# Computed Debye temperature and Young's modulus of crystals of space group P4/mmm

We calculated Debye temperature and Young's modulus for 12 crystals of space group P4/mmm. The method was PBEsol, and the program was SIESTA.

| crystal | elastic Debye temperature (K) | Young's modulus (GPa) |
|---|---|---|
| Sc5InN6 | 788.5 | 360.3 |
| YScN2 | 722.8 | 335.4 |
| Li2MgBi | 287.2 | 66.9 |
| Na2BrCl | 255.0 | 34.7 |
| ZrTaC2 | 653.6 | 515.8 |
| Ca6SiGeO2 | 507.2 | 126.8 |
| ScInN2 | 620.2 | 297.5 |
| VMoC2 | 826.6 | 521.6 |
| Cd2SeS | 282.7 | 93.9 |
| NiCu6Pt | 353.1 | 175.0 |
| BaNa4S2Cl2 | 192.6 | 19.6 |
| CuGePF | 411.5 | 124.9 |

As a tendency, a higher Young's modulus goes with a higher Debye temperature. One exception involves ZrTaC2 and Sc5InN6. Of the two, ZrTaC2 has the higher Young's modulus, 515.8 GPa to 360.3 GPa. Its Debye temperature, at 653.6 K, is lower than the 788.5 K of Sc5InN6. VMoC2 has the highest Young's modulus in the table, at 521.6 GPa. BaNa4S2Cl2 has the lowest, at 19.6 GPa.